Below are the calculated formation energy, mean nearest-neighbour distance and band gap of 16 crystals that contain selenium. All values were obtained with PBE in the unnamed plane-wave code.

```json
[
  {"crystal": "Rb5NaSe3", "structure": "P-62m", "formation energy (eV/atom)": -0.93, "mean nearest-neighbour distance (Å)": 3.18, "band gap (eV)": 1.085},
  {"crystal": "GaHgTeSe", "structure": "P4/mmm", "formation energy (eV/atom)": -0.14, "mean nearest-neighbour distance (Å)": 2.93, "band gap (eV)": 0.000},
  {"crystal": "ZnPb2TeSe2", "structure": "Immm", "formation energy (eV/atom)": -0.38, "mean nearest-neighbour distance (Å)": 2.93, "band gap (eV)": 0.000},
  {"crystal": "LiSbSe2", "structure": "Cmme", "formation energy (eV/atom)": -0.62, "mean nearest-neighbour distance (Å)": 2.82, "band gap (eV)": 0.000},
  {"crystal": "Ge2Pb2TeSe3", "structure": "Cm", "formation energy (eV/atom)": -0.34, "mean nearest-neighbour distance (Å)": 2.76, "band gap (eV)": 0.367},
  {"crystal": "Mg3ZnSe4", "structure": "Pm-3m", "formation energy (eV/atom)": -1.02, "mean nearest-neighbour distance (Å)": 2.74, "band gap (eV)": 0.000},
  {"crystal": "K4ZnSeC", "structure": "R3m", "formation energy (eV/atom)": 0.00, "mean nearest-neighbour distance (Å)": 2.70, "band gap (eV)": 0.000},
  {"crystal": "Zr3HfSe8", "structure": "Pmm2", "formation energy (eV/atom)": -1.07, "mean nearest-neighbour distance (Å)": 2.69, "band gap (eV)": 0.393},
  {"crystal": "MnHgSe2", "structure": "R3m", "formation energy (eV/atom)": -0.29, "mean nearest-neighbour distance (Å)": 2.58, "band gap (eV)": 0.000},
  {"crystal": "ZnNiSe2", "structure": "R-3m", "formation energy (eV/atom)": -0.24, "mean nearest-neighbour distance (Å)": 2.54, "band gap (eV)": 0.000},
  {"crystal": "Ti2SeS", "structure": "P-6m2", "formation energy (eV/atom)": -1.26, "mean nearest-neighbour distance (Å)": 2.52, "band gap (eV)": 0.000},
  {"crystal": "AlGa2InSe6", "structure": "Cm", "formation energy (eV/atom)": -0.55, "mean nearest-neighbour distance (Å)": 2.47, "band gap (eV)": 0.469},
  {"crystal": "GaCuSe2", "structure": "I-42d", "formation energy (eV/atom)": -0.48, "mean nearest-neighbour distance (Å)": 2.44, "band gap (eV)": 0.000},
  {"crystal": "Ge4Se7S", "structure": "C2", "formation energy (eV/atom)": -0.26, "mean nearest-neighbour distance (Å)": 2.37, "band gap (eV)": 1.684},
  {"crystal": "Si3SnSe7S", "structure": "P1", "formation energy (eV/atom)": -0.42, "mean nearest-neighbour distance (Å)": 2.29, "band gap (eV)": 1.818},
  {"crystal": "Ni3Se2S", "structure": "Cmcm", "formation energy (eV/atom)": -0.17, "mean nearest-neighbour distance (Å)": 2.23, "band gap (eV)": 0.000}
]
```

At 0.00 eV/atom, the formation energy of K4ZnSeC is the highest in the set. That of Ti2SeS, -1.26 eV/atom, is the lowest. The formation energy and the band gap show no clear relation in this table.